Minimum direct gap, electron affinity and ionisation energy for a set of sheets that contain selenium

For 11 sheets that contain selenium I computed the minimum direct gap, electron affinity and ionisation energy with PBEsol+D3(BJ) in GPAW, and the results are collected in the table below. These calculations start from structures that had already been relaxed with r2SCAN+D3(BJ).

| crystal | form | minimum direct gap (eV) | electron affinity (eV) | ionisation energy (eV) |
|---|---|---|---|---|
| BiSb3Se6 | single layer | 0.958 | 4.8 | 5.378 |
| SnSe2 | 4 layers | 0.921 | 5.3 | 5.989 |
| Ga3InSe4 | 2 layers | 1.328 | 4.1 | 5.388 |
| AlSe | 4 layers | 2.025 | 3.7 | 4.884 |
| Sn3Se2S4 | single layer | 0.971 | 5.2 | 6.202 |
| Sn2Se3S | 2 layers | 0.832 | 5.3 | 5.998 |
| Sb2Te2Se | single layer | 0.822 | 4.5 | 5.107 |
| Bi2Se3 | single layer | 1.263 | 4.9 | 5.772 |
| GeAsSe | 2 layers | 1.791 | 3.7 | 5.387 |
| GaSe | 3 layers | 1.329 | 4.0 | 5.328 |
| As2Se3 | single layer | 0.884 | 4.2 | 4.888 |

The minimum direct gap and the electron affinity broadly run against each other here: where the first is larger, the second is usually smaller. The trend breaks for SnSe2 relative to Sb2Te2Se, where a larger minimum direct gap (0.921 eV rather than 0.822 eV) comes with an electron affinity that is larger, namely 5.3 eV rather than 4.5 eV. The same happens with Sn3Se2S4 and As2Se3, where Sn3Se2S4 has a larger minimum direct gap of 0.971 eV against 0.884 eV for As2Se3 and still ends up with a larger electron affinity, 5.2 eV as opposed to 4.2 eV. AlSe has the largest minimum direct gap in the table at 2.025 eV, while Sb2Te2Se has the smallest at 0.822 eV. Taking only the 3 crystals that contain tin, the average minimum direct gap is 0.908 eV, compared with 1.300 eV for those that do not.